For 7 indium-doped crystals, the distance to the site's neighbours, change in volume per atom and maximum gap near the Fermi level were computed with PBEsol using the unnamed plane-wave code, and the results are collected in the following table.

\begin{tabular}{lrrrrr}
\hline
crystal & crystal structure & defect & mean distance to neighbours (Å) & change in volume (\%) & max. gap near the Fermi level (eV) \\
\hline
Mg5Zn2O7 & C2/m & In-doped, cell of 42 atoms & 2.21 & 3.1 & 2.53 \\
Mg3BN3 & P6\_3/mmc & In-doped, cell of 56 atoms & 1.92 & 2.3 & 1.16 \\
Zn3Ga2Se6 & R3 & In-doped, cell of 33 atoms & 2.60 & 1.7 & 0.98 \\
GaCd2AgTe4 & I-42m & In-doped, cell of 32 atoms & 2.79 & 1.2 & 0.41 \\
CdPbSeS & R3m & In-doped, cell of 28 atoms & 2.72 & -0.8 & 0.36 \\
SiGe & zinc blende & In-doped, cell of 54 atoms & 2.55 & 1.1 & 0.32 \\
Sc4C3 & I-43d & In-doped, cell of 28 atoms & 2.28 & 0.7 & 0.28 \\
\hline
\end{tabular}

The smallest maximum gap near the Fermi level was calculated for In-doped Sc4C3, 0.28 eV, whereas In-doped Mg5Zn2O7 reaches the largest maximum gap near the Fermi level in the set, 2.53 eV. In general, the maximum gap near the Fermi level is larger where the change in volume per atom is larger. Compare In-doped SiGe and In-doped CdPbSeS: the change in volume per atom is larger for In-doped SiGe (1.1 % against -0.8 %), whereas the maximum gap near the Fermi level of In-doped SiGe is smaller (0.32 eV against 0.36 eV). This does not follow the tendency.